Calculated Young's modulus and static permittivity of crystals that contain scandium

Listed here are 8 crystals that contain scandium with their Young's modulus and static permittivity. The values come from calculations with PBE, run in the unnamed code.

```
crystal            Young's modulus (GPa)  static relative permittivity
YSc2F9 (P-3m1)                        94                          7.76
Sc2Al3InN6 (P3m1)                    166                         11.69
YSc3Al2N6 (C2)                       251                         44.95
Y2Sc3AlN6 (C2)                       264                         52.37
Sc4GaN5 (R-3m)                       300                         55.15
YScInN3 (P3m1)                       241                         51.86
ScAlGaN3 (C2/c)                      330                         61.24
ScAlGa2N4 (Cm)                       318                         52.65
```

- ScAlGaN3 shows the highest Young's modulus in the table (330 GPa), while YSc2F9 shows the lowest (94 GPa).
- A higher static permittivity goes, on the whole, with a higher Young's modulus.
- Compared with ScAlGa2N4, Sc4GaN5 has a higher static permittivity, 55.15 against 52.65. Even so, its Young's modulus of 300 GPa is lower than that of ScAlGa2N4, 318 GPa.
- The 3 crystals that contain gallium have a mean Young's modulus of 316 GPa. The others average 203 GPa.

Some of these crystals exist only on paper, and calculations like these do not tell whether all of them can be made.